Computed elastic constant C33, elastic constant C11 and bulk modulus across crystals of space group P3m1

Here are 10 crystals of space group P3m1 with their elastic constant C33, elastic constant C11 and bulk modulus. Every value was computed with PET-MAD-S 1.6, and the runs were done in UPET.

```
crystal,C33 (GPa),C11 (GPa),bulk modulus (GPa)
NbWSiC,449.24,375.4,241.0
HfCuN2,376.57,359.2,208.8
YSc2In3N6,358.12,353.8,180.9
GePbC2,306.65,251.6,131.3
Ga2BSb2As,152.27,124.2,65.7
AuPdSnSb,142.67,87.2,75.7
MgZnPbS3,140.59,99.5,74.9
Cd5HgTe3S3,75.91,64.6,45.0
CdHg2Te2S,70.88,62.4,42.9
SiPb3,60.72,55.9,37.8
```

- The highest elastic constant C11 belongs to NbWSiC and the lowest elastic constant C11 to SiPb3, with 375.4 GPa and 55.9 GPa respectively.
- Sorting the table by elastic constant C33 shows that the elastic constant C11 mostly increases along with it, in the sense that a higher elastic constant C33 tends to go with a higher elastic constant C11.
- An exception to this trend shows up with AuPdSnSb and MgZnPbS3. Although AuPdSnSb has the higher elastic constant C33 of the two (142.67 GPa against 140.59 GPa), its elastic constant C11 is lower, at 87.2 GPa against 99.5 GPa.
- The 3 crystals that contain sulfur have a mean elastic constant C11 of 75.5 GPa, compared with 229.6 GPa for the rest.